## Selected crystals of space group P-3m1 and their calculated Young's modulus and bulk modulus

This table gives calculated values of the Young's modulus and bulk modulus for 13 crystals of space group P-3m1. The calculations used MACE-MPA-0 and were carried out in MACE 0.3.16.

| crystal | Young's modulus (GPa) | bulk modulus (GPa) |
|---|---|---|
| Al2FeCo3 | 256.18 | 191.8 |
| Mg3AsP | 39.61 | 58.5 |
| NiCu2Ag | 108.74 | 117.9 |
| Ba3Hf2TiO9 | 240.93 | 160.7 |
| Sr2MgNb2PbO9 | 176.22 | 130.5 |
| CoIr2Si6 | 90.31 | 175.7 |
| Ca2ZnO3 | 107.84 | 123.5 |
| SrCaO2 | 122.54 | 94.1 |
| Cu5Pt | 154.67 | 152.7 |
| Ta3Nb3B4C2 | 469.79 | 308.8 |
| Fe3Co2Ni | 205.61 | 191.0 |
| TaVC | 295.45 | 270.3 |
| Zr3HfRu2N6 | 252.48 | 235.3 |

The highest bulk modulus in the table belongs to Ta3Nb3B4C2, with 308.8 GPa. The lowest bulk modulus is that of Mg3AsP, with 58.5 GPa. The table shows a tendency for the bulk modulus to increase along with the Young's modulus, such that crystals with a higher Young's modulus mostly have a higher bulk modulus. A counterexample is provided by Sr2MgNb2PbO9 and CoIr2Si6. With a Young's modulus of 176.22 GPa, Sr2MgNb2PbO9 exceeds the 90.31 GPa of CoIr2Si6 in this respect, yet its bulk modulus is lower: 130.5 GPa, as opposed to 175.7 GPa for CoIr2Si6. On average, the bulk modulus is 127.2 GPa for the 4 crystals that contain oxygen and 189.1 GPa for the others.